The following table contains calculated values of the maximum atomic spin moment and maximum gap near the Fermi level for 7 point defects in crystals that contain sulfur. The calculations were carried out in GPAW 26.7.0 with r2SCAN+D3(BJ). Prior to these calculations, all structures were relaxed with PBE+D3(BJ).

| crystal | crystal structure | defect | max. spin moment of an atom (μB) | max. gap near the Fermi level (eV) |
|---|---|---|---|---|
| Ga4SeS3 | P3m1 | Br-doped, −2.4% biaxial strain in the (0001) plane, cell of 32 atoms | 0.06 | 1.10 |
| Ga4Se3S | P3m1 | I-doped, cell of 32 atoms | 0.05 | 0.86 |
| Ga2In2Se3S | P3m1 | Ga vacancy (next to 1 Ga and 3 Se), cell of 31 atoms | 0.09 | 0.58 |
| BiSCl | Pnma | As-doped, cell of 24 atoms | 0.18 | 1.41 |
| AlPS4 | P-42c | Sn-doped, cell of 24 atoms | 0.17 | 1.19 |
| Al2SeS | P-6m2 | 12.5% P | 0.17 | 0.87 |
| SnSeS | P6_3mc | P-doped, +0.75% biaxial strain in the (0001) plane, cell of 24 atoms | 0.18 | 0.44 |

For I-doped Ga4Se3S and Al2SeS with 12.5% P, the maximum gap near the Fermi level is almost equal (0.86 eV and 0.87 eV), while the maximum atomic spin moment is clearly not (0.05 μB and 0.17 μB). Within this table, the maximum gap near the Fermi level gives no clear indication of the maximum atomic spin moment. Taken together, the 3 crystals that contain gallium give a mean maximum atomic spin moment of 0.07 μB, the remaining ones a mean of 0.17 μB.